## The estimated Vickers hardness, formation energy and longitudinal speed of sound of crystals that contain nitrogen

Each row of the table is one of 16 crystals that contain nitrogen. The columns give the estimated Vickers hardness, formation energy and longitudinal speed of sound from MACE-MPA-0 calculations. MACE was used for all of them.

```
crystal,estimated Vickers hardness (GPa),formation energy (eV/atom),longitudinal speed of sound (km/s)
GaIn5As4N2 (P1),4.0,-0.103,4.21
GaIn5As2N4 (Cm),4.8,0.000,4.63
Ga2PN (P-4m2),5.4,-0.234,5.18
Sn3N4 (P6_3/m),5.5,0.241,5.56
GeSn2N4 (Pm),5.4,0.172,5.65
AlGa3P2N2 (Cm),6.2,-0.386,5.73
AlGa3In4N8 (P-4),9.6,-0.324,5.92
Sn3N4 (Fd-3m),11.9,0.124,6.03
Al5As2P2N (R3m),3.3,-0.527,6.26
Si3Sn3N8 (Cc),8.9,-0.412,6.73
Ge5SnN8 (I-4),11.9,0.030,6.98
Al5AsP3N (R3m),4.9,-0.577,7.13
Al3P2N (Imm2),8.2,-0.787,8.50
Si3Ge3N8 (R3),17.8,-0.514,9.02
Al5GaN6 (P31m),16.4,-1.306,9.36
AlGaB4N6 (Pm),22.5,-0.795,10.81
```

Crystals with a higher longitudinal speed of sound mostly have a higher estimated Vickers hardness as well. This is a tendency, not a strict rule. Compare Al5As2P2N with Sn3N4 (P6_3/m). The longitudinal speed of sound of Al5As2P2N is higher, 6.26 km/s against 5.56 km/s. But the estimated Vickers hardness of Al5As2P2N is lower, 3.3 GPa against 5.5 GPa. AlGaB4N6 has the highest estimated Vickers hardness here, 22.5 GPa. Al5As2P2N has the lowest, 3.3 GPa. The 4 crystals that contain arsenic have a mean estimated Vickers hardness of 4.2 GPa. The others have a mean of 10.8 GPa.